Table of surface energy and mean nearest-neighbour distance for films that contain indium

Listed here are 6 films that contain indium with their surface energy and mean nearest-neighbour distance, as calculated with PBEsol+D3(BJ) in SIESTA.

\begin{tabular}{lrrrr}
\hline
crystal & crystal structure & film & surface energy (J/m²) & mean nearest-neighbour distance (Å) \\
\hline
AlInP2(11-20) & R3m & 8.1 Å & 1.1 & 2.40 \\
AlIn2Sb3(100) & I-4m2 & 6.9 Å & 0.8 & 2.75 \\
In2PBr(100) & Pmn2\_1 & 4.1 Å & 0.4 & 2.64 \\
In2O3(0001) & R-3c & 9.6 Å & 1.6 & 2.10 \\
In3SbP2(010) & Imm2 & 6.4 Å & 1.0 & 2.60 \\
In2S3(11-20) & R-3c & 13.1 Å & 0.9 & 2.53 \\
\hline
\end{tabular}

The highest surface energy in the table belongs to In2O3(0001) (1.6 J/m²), the lowest to In2PBr(100) (0.4 J/m²). I see a general tendency for the surface energy to be lower in crystals whose mean nearest-neighbour distance is larger. The surface energy of AlIn2Sb3(100) is higher than that of In2PBr(100) (0.8 J/m² against 0.4 J/m²), even though AlIn2Sb3(100) has the larger mean nearest-neighbour distance (2.75 Å against 2.64 Å).